I ran rSCAN calculations in VASP 6.6.1 for 8 point defects in crystals that contain aluminium and collected their density of states near the Fermi level and change in volume per atom in the table below.

| crystal | crystal structure | defect | DOS within 0.4 eV of the Fermi level (states/eV per atom) | change in volume (%) |
|---|---|---|---|---|
| AlFe3 | Cu3Au type | 16.7% Pd | 0.53 | 4.8 |
| LiAl2Pd | Heusler | Mn-doped, cell of 32 atoms | 0.24 | −0.7 |
| HfAl3 | I4/mmm | 25% Zr | 0.27 | 0.5 |
| Al3CuPt | P-3m1 | Pb-doped, cell of 30 atoms | 0.21 | 2.6 |
| Zr2AlAsTe2 | P-4m2 | Ga-doped, cell of 24 atoms | 0.20 | 0.2 |
| Ti2AlCu | Cmmm | 25% Zr | 0.86 | 5.4 |
| Al2NiRu | P4mm | 16.7% Sn | 0.39 | 4.5 |
| AlBSb2 | R3m | Pb-doped, cell of 28 atoms | 0.16 | 2.1 |

Ti2AlCu with 25% Zr has the highest density of states near the Fermi level in the table, 0.86 states/eV per atom, and Pb-doped AlBSb2 has the lowest density of states near the Fermi level, 0.16 states/eV per atom. As a rule in this table, a higher density of states near the Fermi level goes together with a larger change in volume per atom. I note Mn-doped LiAl2Pd against Pb-doped AlBSb2 as an exception: the density of states near the Fermi level is 0.24 states/eV per atom vs. 0.16 states/eV per atom, so the density of states near the Fermi level of Mn-doped LiAl2Pd is higher, while its change in volume per atom, −0.7 %, is smaller than the 2.1 % I get for Pb-doped AlBSb2.